The work function and density of states near the Fermi level given here for 11 films with (100) faces that contain silver are calculated values, obtained with r2SCAN in VASP. Prior to these calculations, the structures were relaxed with PBE.

<table>
<tr><th>crystal</th><th>crystal structure</th><th>film</th><th>work function (eV)</th><th>DOS within 0.2 eV of the Fermi level (states/eV per atom)</th></tr>
<tr><td>Ga2InAg3(100)</td><td>–</td><td>7 Å, Ga at the surface</td><td>4.41</td><td>0.34</td></tr>
<tr><td>Co2Cu4Ag(100)</td><td>C2/m</td><td>15.8 Å</td><td>4.55</td><td>0.55</td></tr>
<tr><td>InAg3Sn2(100)</td><td>–</td><td>7 Å, Sn at the surface</td><td>4.27</td><td>0.55</td></tr>
<tr><td>PrAg2Si2(100)</td><td>I4/mmm</td><td>4.2 Å</td><td>3.82</td><td>0.88</td></tr>
<tr><td>Co3Ag(100)</td><td>I4/mmm</td><td>5.5 Å</td><td>4.43</td><td>0.77</td></tr>
<tr><td>InAg3(100)</td><td>C2/m</td><td>15.1 Å</td><td>4.25</td><td>0.28</td></tr>
<tr><td>Ti3Al10Ag2(100)</td><td>–</td><td>11 Å, Ag at the surface</td><td>4.43</td><td>0.53</td></tr>
<tr><td>Al2InAg3(100)</td><td>–</td><td>7 Å, Al at the surface</td><td>4.48</td><td>0.31</td></tr>
<tr><td>CuAg2Sn(100)</td><td>Pmn2_1</td><td>7.1 Å</td><td>4.49</td><td>0.31</td></tr>
<tr><td>Al2CuAg(100)</td><td>Imm2</td><td>8.7 Å</td><td>4.16</td><td>0.39</td></tr>
<tr><td>InAg(100)</td><td>–</td><td>7 Å, In at the surface</td><td>4.24</td><td>0.40</td></tr>
</table>

The work function ranges from 3.82 eV for PrAg2Si2(100) to 4.55 eV for Co2Cu4Ag(100). No clear relation between the work function and the density of states near the Fermi level is apparent in this table. Nearly equal work function (4.27 eV for InAg3Sn2(100), 4.25 eV for InAg3(100)) does not imply similar density of states near the Fermi level here, as the values of 0.55 states/eV per atom and 0.28 states/eV per atom show.